Results for crystals that contain germanium: band gaps

Here are 9 crystals that contain germanium with their band gaps, calculated with rSCAN using GPAW. The crystal structures were relaxed with PBEsol before these calculations. As for the mean atomic mass, that is taken from the formula rather than calculated.

```
crystal	structure	band gap (eV)	mean atomic mass (u)
HfSiGeO6	P2	5.04	41.69
GeO2	P3_121	4.06	34.88
Si3Ge2SnN8	C2	2.85	32.88
Si3Ge	R3m	0.71	39.22
Ru2SiGe	P2_1	0.20	75.71
V6GePb	P-6m2	0.00	73.19
Si4Ge2SnC	P3m1	0.00	48.54
LaRhGe3	I4mm	0.00	91.94
TiTaSi2Ge2	C2	0.00	71.71
```

Broadly speaking, a crystal with a higher mean atomic mass has a smaller band gap, but the pattern is not strict. Against this, Ru2SiGe has a higher mean atomic mass than Si4Ge2SnC (75.71 u against 48.54 u), while its band gap is larger: 0.20 eV against 0.00 eV. Likewise, HfSiGeO6 has a higher mean atomic mass than Si3Ge2SnN8, 41.69 u against 32.88 u, but a larger band gap, 5.04 eV against 2.85 eV.